### Band gaps in a set of crystals of space group P-6m2

For 8 crystals of space group P-6m2, the band gaps were calculated with G0W0@LDA, using ABINIT 10.8.3, and the results are collected in the following table. All structures were first relaxed with PBE, and the calculations were then performed on them. Unlike the other columns, the mean atomic mass is not calculated but taken from the formula.

```
crystal    band gap (eV)  mean atomic mass (u)
Be2InN2Cl            2.5                 32.72
SiGe                 0.7                 50.36
YBe2N2Cl             2.8                 28.40
Rb3BrCl2             6.8                 67.87
K3BrCl2              6.9                 44.68
Cs3BrCl2             6.8                 91.59
Be2AlN2Cl            2.8                 18.08
YHSe                 2.3                 56.30
```

- The largest band gap is found for K3BrCl2 and the smallest for SiGe.
- The mean atomic mass does not follow the band gap in any evident way here.
- Separating the 3 crystals that contain bromine from the others gives mean band gaps of 6.8 eV and 2.2 eV, respectively.